## Change in volume per atom, gap between filled and empty levels and distance to the site's neighbours of point defects in crystals that contain beryllium, calculated values

Below are 7 point defects in crystals that contain beryllium with their change in volume per atom, gap between filled and empty levels and distance to the site's neighbours. The values were calculated with r2SCAN+D3(BJ), using the unnamed code.

| crystal | crystal structure | defect | change in volume (%) | gap between filled and empty levels (eV) | mean distance to neighbours (Å) |
|---|---|---|---|---|---|
| Zn4BeTe2Se3 | Imm2 | Li-doped, cell of 30 atoms | -0.372 | 0.000 | 2.56 |
| BeAg2SiS4 | I-4 | Sn-doped, cell of 40 atoms | 2.082 | 2.235 | 2.40 |
| BeTe | zinc blende | 6.25% S | -2.536 | 2.281 | 2.17 |
| BeCdSn2As4 | I-42m | Mg-doped, cell of 40 atoms | 2.223 | 0.291 | 2.54 |
| BeCdHgSe3 | P3m1 | Li-doped, cell of 24 atoms | 2.973 | 0.000 | 2.57 |
| BeCdSn2P4 | I-4 | Sb-doped, cell of 32 atoms | 0.723 | 0.000 | 2.55 |
| BeCl2 | Ibam | Br-doped, cell of 30 atoms | 1.355 | 6.782 | 2.18 |

As a tendency, a larger distance to the site's neighbours goes with a smaller gap between filled and empty levels. Compare Br-doped BeCl2 with BeTe with 6.25% S: distance to the site's neighbours 2.18 Å against 2.17 Å, gap between filled and empty levels 6.782 eV against 2.281 eV. The distance to the site's neighbours of Br-doped BeCl2 is larger, and still its gap between filled and empty levels is larger. Of the crystals, 3 contain cadmium. Their mean gap between filled and empty levels is 0.097 eV, that of the others 2.825 eV. With distances to the site's neighbours of 2.17 Å and 2.18 Å, BeTe with 6.25% S and Br-doped BeCl2 are close in distance to the site's neighbours, yet their gaps between filled and empty levels of 2.281 eV and 6.782 eV are not.